The table lists the change in volume per atom and distance to the site's neighbours of 17 point defects in crystals that contain gallium. All values were calculated with PBE+D3(BJ) in VASP.

| crystal | crystal structure | defect | change in volume (%) | mean distance to neighbours (Å) |
|---|---|---|---|---|
| GaGeTe | R-3m | 25% As | -4.807 | 2.46 |
| Ga4TeSe2S | P3m1 | N-doped, cell of 32 atoms | -3.620 | 1.96 |
| GaInTe2 | P-6m2 | P-doped, cell of 32 atoms | -2.902 | 2.40 |
| Ga3InTe4 | P3m1 | 6.25% P | -2.700 | 2.38 |
| Ga2TeSe | P6_3mc | P-doped, cell of 32 atoms | -1.935 | 2.37 |
| GaInSe2 | P-3m1 | Cd-doped, −1.2% biaxial strain in the (0001) plane, cell of 32 atoms | -1.345 | 2.65 |
| GaInTeSe | P-6m2 | Cd-doped, cell of 32 atoms | -1.295 | 2.79 |
| GaIn7Se8 | Pm | 6.25% P | -0.875 | 2.51 |
| Ga4Te3Se | P3m1 | Br-doped, cell of 32 atoms | -0.616 | 2.70 |
| GaInSeS | P3m1 | Ge-doped, cell of 32 atoms | 0.819 | 2.50 |
| GaTe | P6_3/mmc | Sn-doped, cell of 32 atoms | 0.928 | 2.82 |
| GaCuI4 | C2/m | 25% Si | 0.967 | 2.87 |
| Ga2In2Se3S | P3m1 | 25% Cd | 1.167 | 2.61 |
| GaAgSO | Pmm2 | 25% Cl | 1.409 | 2.58 |
| Ga3InSe2S2 | P3m1 | I-doped, cell of 32 atoms | 2.563 | 2.96 |
| GaSbTe3 | R3m | 25% Pb | 3.314 | 3.10 |
| GaInS2 | R3m | 12.5% Sb | 3.402 | 2.60 |

There is a trend in the table. Crystals with a larger change in volume per atom tend to have a larger distance to the site's neighbours. Compare GaAgSO with 25% Cl with Cd-doped GaInTeSe. The change in volume per atom is larger for GaAgSO with 25% Cl (1.409 %) than for Cd-doped GaInTeSe (-1.295 %). But the distance to the site's neighbours of GaAgSO with 25% Cl (2.58 Å) is smaller than that of Cd-doped GaInTeSe (2.79 Å). Of the crystals in the table, 9 contain tellurium. On average, their change in volume per atom is -1.515 %. For the remaining ones it is 1.013 %. In the table, the change in volume per atom ranges from -4.807 % for GaGeTe with 25% As to 3.402 % for GaInS2 with 12.5% Sb. So GaInS2 with 12.5% Sb has the largest change in volume per atom and GaGeTe with 25% As the smallest change in volume per atom.